The table that follows reports the transverse speed of sound, shear modulus and elastic constant C12 of 10 crystals of space group I4/mmm, each calculated with PET-MAD-S 1.6 in UPET.

| crystal | transverse speed of sound (km/s) | shear modulus (GPa) | C12 (GPa) |
|---|---|---|---|
| Sr2ZnH6 | 2.63 | 26.7 | 5.8 |
| Li3AuI4 | 1.49 | 12.2 | 23.5 |
| SnPb4Te5 | 1.63 | 20.2 | 45.1 |
| Sc3BN4 | 5.59 | 124.8 | 80.2 |
| NbRu2 | 2.09 | 47.4 | 108.6 |
| Ti3MoC4 | 5.27 | 163.1 | 112.8 |
| Zr2N2O | 3.03 | 38.7 | 122.0 |
| Zr2HfCN2 | 4.09 | 151.0 | 167.3 |
| Hf3Nb2C5 | 4.04 | 177.7 | 170.1 |
| HfTi2CN2 | 4.44 | 161.3 | 201.2 |

In general, the shear modulus is higher where the elastic constant C12 is higher, although the trend is not strict. Compare Zr2N2O with Sc3BN4. The elastic constant C12 is higher for Zr2N2O (122.0 GPa against 80.2 GPa), but the shear modulus of Zr2N2O is lower (38.7 GPa against 124.8 GPa). For the 3 crystals that contain hafnium, the mean elastic constant C12 comes to 179.5 GPa, against 71.1 GPa for all others.